## Minimum optical phonon frequency, maximum zone-centre phonon frequency without LO shift and mean nearest-neighbour distance computed for crystals that contain scandium

What follows is a table of minimum optical phonon frequency, maximum zone-centre phonon frequency without LO shift and mean nearest-neighbour distance for 8 crystals that contain scandium, computed with MACE-MPA-0 in MACE.

| crystal | structure | min. optical phonon at Γ (cm⁻¹) | max. phonon at Γ, no LO shift (cm⁻¹) | mean nearest-neighbour distance (Å) |
|---|---|---|---|---|
| KScNb2O6 | I-42m | −207.0 | 641.92 | 2.1300 |
| SrSc2SnO6 | R32 | −175.8 | 702.95 | 2.0495 |
| YSc2GaN4 | C2/m | −175.5 | 678.57 | 2.1718 |
| YSc6GaN8 | Pmm2 | −119.2 | 614.93 | 2.2344 |
| MgSc2PbO6 | P-6m2 | −83.3 | 620.20 | 2.0564 |
| ScGa2Au | Heusler | 37.9 | 172.56 | 2.8679 |
| ScAlAs2 | Pnma | 53.3 | 285.01 | 2.5801 |
| ScNbSi2 | Pmc2_1 | 118.4 | 371.37 | 2.5345 |

The mean nearest-neighbour distance is largest for ScGa2Au (2.8679 Å) and smallest for SrSc2SnO6 (2.0495 Å). As a rough guide, the crystals whose maximum zone-centre phonon frequency without LO shift is higher are mostly the ones whose mean nearest-neighbour distance is smaller. Compare YSc2GaN4 with MgSc2PbO6: the maximum zone-centre phonon frequency without LO shift is 678.57 cm⁻¹ for YSc2GaN4 and 620.20 cm⁻¹ for MgSc2PbO6, so YSc2GaN4 has the higher maximum zone-centre phonon frequency without LO shift. Even so, its mean nearest-neighbour distance of 2.1718 Å is larger than the 2.0564 Å of MgSc2PbO6. In the phonon table, a negative frequency is how an imaginary frequency is listed. An imaginary frequency means that the structure is not stable in this form.